**Gallium-doped crystals that contain tellurium and their calculated change in volume per atom and distance to the site's neighbours**

This table gives the change in volume per atom and distance to the site's neighbours of 18 gallium-doped crystals that contain tellurium as calculated with PBEsol in the unnamed code.

```
crystal      crystal structure                      defect  change in volume (%)  mean distance to neighbours (Å)
La4InTe3                I4/mmm  Ga-doped, cell of 32 atoms                −0.704                            3.115
SnTe                 rock salt  Ga-doped, cell of 32 atoms                −0.722                            3.104
Sc2GeTe4                 I-4m2  Ga-doped, cell of 35 atoms                 0.047                            2.921
ZnSnTeSe                   R3m  Ga-doped, cell of 28 atoms                −3.652                            2.919
MgZnTe2                    R3m  Ga-doped, cell of 32 atoms                 1.283                            2.767
Zn5HgTe5Se                P3m1  Ga-doped, cell of 36 atoms                 0.973                            2.700
CuAgHgGeTe4                I-4  Ga-doped, cell of 40 atoms                −0.325                            2.697
CdHg3Te4                  Pmm2  Ga-doped, cell of 32 atoms                −0.334                            2.690
CdCu2GeTe4               I-42m  Ga-doped, cell of 40 atoms                −0.493                            2.687
Zn3CdHg4Te8                R3m  Ga-doped, cell of 48 atoms                −0.128                            2.683
In2CdTe4                   I-4  Ga-doped, cell of 35 atoms                −0.425                            2.678
InCuTe2                  I-42d  Ga-doped, cell of 32 atoms                −1.203                            2.673
AgInTe2                  P-4m2  Ga-doped, cell of 32 atoms                −1.233                            2.664
Mg2InAgTe4               I-42m  Ga-doped, cell of 32 atoms                −1.233                            2.645
ZnCdTeSe                    Cm  Ga-doped, cell of 24 atoms                 1.599                            2.643
CdAg2GeTe4               I-42m  Ga-doped, cell of 32 atoms                −0.428                            2.628
Cd4TeS3                   R-3m  Ga-doped, cell of 32 atoms                −0.699                            2.615
Mg2Zn4Te3S3                 Cm  Ga-doped, cell of 36 atoms                 1.094                            2.524
```

The distance to the site's neighbours spans from 2.524 Å for Ga-doped Mg2Zn4Te3S3 to 3.115 Å for Ga-doped La4InTe3. The distance to the site's neighbours and the change in volume per atom show no clear relation in this table.